Table of minimum direct gap, electron affinity and ionisation energy for films with (010) faces

The table lists 6 films with (010) faces. For each, it gives the minimum direct gap, electron affinity and ionisation energy. All values were calculated with PW91 in SIESTA 5.4.2. These calculations used fixed structures. They had been relaxed earlier with r2SCAN.

\begin{tabular}{lrrrrr}
\hline
crystal & crystal structure & film & minimum direct gap (eV) & electron affinity (eV) & ionisation energy (eV) \\
\hline
SrCaZn4P4(010) & C2/m & 8.0 Å & 1.509 & 2.31 & 3.79 \\
AlGaIn2Sb4(010) & Cm & 4.5 Å & 1.488 & 3.56 & 4.80 \\
Pb5Se2S3(010) & Immm & 9.2 Å & 0.954 & 3.56 & 4.52 \\
ScIn2Cu3O6(010) & C2/m & 4.9 Å & 0.910 & 3.79 & 4.64 \\
AlGaS3(010) & Cc & 12.8 Å & 2.144 & 4.15 & 6.29 \\
Cu2SnS3(010) & Cc & 17.5 Å & 0.197 & 4.64 & 4.84 \\
\hline
\end{tabular}

Among these crystals, Cu2SnS3(010) has the largest electron affinity. SrCaZn4P4(010) has the smallest one. There is a trend here. Where the electron affinity is larger, the ionisation energy is mostly higher as well. ScIn2Cu3O6(010) and AlGaIn2Sb4(010) break this trend. ScIn2Cu3O6(010) has the larger electron affinity of the two, 3.79 eV against 3.56 eV. Yet its ionisation energy is lower: 4.64 eV against 4.80 eV. Consider the crystals that contain sulfur. There are 3 of them. On average their electron affinity is 4.12 eV, against 3.22 eV for the others.